For this report I calculated the shear modulus, Fermi velocity and density of states near the Fermi level of 11 crystals with the Heusler structure, using PBEsol in Quantum ESPRESSO, and the results are gathered in the table below.

| crystal | shear modulus (GPa) | mean Fermi velocity (×10⁵ m/s) | DOS within 0.2 eV of the Fermi level (states/eV per atom) |
|---|---|---|---|
| RuWMo2 | 97.9 | 3.77 | 1.22 |
| RuWSi2 | 70.6 | 4.75 | 0.83 |
| TaInNi2 | 60.4 | 3.63 | 0.57 |
| TiZnCu2 | 59.1 | 4.46 | 0.41 |
| ZrZnCu2 | 48.1 | 5.62 | 0.33 |
| HfZnCu2 | 48.0 | 6.16 | 0.32 |
| LiGa2Ir | 43.3 | 8.20 | 0.38 |
| HfInPd2 | 40.6 | 4.63 | 0.58 |
| MgInAg2 | 25.3 | 14.12 | 0.20 |
| YAg2Sn | 19.6 | 8.31 | 0.33 |
| Cd2AgAu | 18.7 | 14.68 | 0.24 |

There is a general tendency for the shear modulus to be lower where the Fermi velocity is higher. RuWSi2 goes against this. Its Fermi velocity is higher than that of TiZnCu2 (4.75 ×10⁵ m/s against 4.46 ×10⁵ m/s), yet its shear modulus is higher (70.6 GPa against 59.1 GPa). A further exception is found with ZrZnCu2 and HfInPd2. Here ZrZnCu2 has the higher Fermi velocity (5.62 ×10⁵ m/s against 4.63 ×10⁵ m/s), yet its shear modulus is higher than that of HfInPd2 (48.1 GPa against 40.6 GPa).